Lattice parameter a and density of crystals with the spinel structure that contain oxygen

We ran LDA calculations in VASP 6.6.1 on 9 crystals with the spinel structure that contain oxygen, and the table shows the resulting lattice parameter a and density. Unlike the other columns, the mean atomic mass comes straight from the formula rather than from the calculations.

```
crystal   a (Å)  mean atomic mass (u)  density (g/cm³)
V2InO4   8.5848                    40              5.9
PdRh2O4  8.5839                    54              7.9
CdCu2O4  8.4872                    43              6.6
CoRh2O4  8.3504                    47              7.5
GeFe2O4  8.2895                    35              5.8
V2GaO4   8.1523                    34              5.8
MgMn2O4  8.0877                    28              5.0
Fe2SiO4  8.0820                    29              5.1
V2AlO4   8.0466                    28              4.9
```

The lattice parameter a ranges from 8.0466 Å for V2AlO4 up to 8.5848 Å for V2InO4. As a rule of thumb for this table, a higher density goes along with a larger lattice parameter a, though not in every case. One exception to this is CoRh2O4, which has a higher density than V2InO4 (7.5 g/cm³ against 5.9 g/cm³), yet its lattice parameter a of 8.3504 Å is smaller than the 8.5848 Å of V2InO4. A clean trend appears in the series V2AlO4 8.0466 Å, V2GaO4 8.1523 Å, V2InO4 8.5848 Å: as one element is exchanged for the next one down its group, the lattice parameter a goes up at each step.